The table below lists the density of states near the Fermi level and work function of 11 films that contain platinum, all calculated with PBEsol in GPAW.

```
crystal            crystal structure                     film  DOS within 0.2 eV of the Fermi level (states/eV per atom)  work function (eV)
PtRh(10-10)                     R-3m                    4.7 Å                                                       1.81                 5.4
AlPt(110)                      P2_13                   10.3 Å                                                       0.35                 4.6
Pt2Sn3(0001)                P6_3/mmc                   19.5 Å                                                       0.40                 4.0
AlPt3(101)                    I4/mcm                    8.9 Å                                                       0.87                 5.3
HgPtSn(110)             half-Heusler                    6.8 Å                                                       0.59                 4.6
Ta3Pt2Si2Ge2(001)                  –  13 Å, Pt at the surface                                                       0.58                 5.0
Al4Ni3Pt(100)                   Cmmm                    8.7 Å                                                       0.50                 4.3
Fe2Ni3Pt3(111)                     –   8 Å, Pt at the surface                                                       0.75                 5.5
LiAuPt2(110)                       –   8 Å, Li at the surface                                                       0.52                 4.3
Fe3Ni2Pt3(111)                     –   8 Å, Pt at the surface                                                       0.85                 5.3
PdPtSi(100)                     C2/m                   13.1 Å                                                       0.28                 4.8
```

Looking at the density of states near the Fermi level, the values span from 0.28 states/eV per atom for PdPtSi(100) to 1.81 states/eV per atom for PtRh(10-10). The work function and the density of states near the Fermi level broadly move together here, with a larger work function typically paired with a higher density of states near the Fermi level. The tendency does not hold for PdPtSi(100) and LiAuPt2(110). Although the work function of PdPtSi(100) is larger (4.8 eV against 4.3 eV), its density of states near the Fermi level is lower than that of LiAuPt2(110) (0.28 states/eV per atom against 0.52 states/eV per atom). The same happens with AlPt(110) and Al4Ni3Pt(100): although the work function of AlPt(110) is larger (4.6 eV compared with 4.3 eV), the density of states near the Fermi level of AlPt(110) is lower, at 0.35 states/eV per atom against 0.50 states/eV per atom for Al4Ni3Pt(100).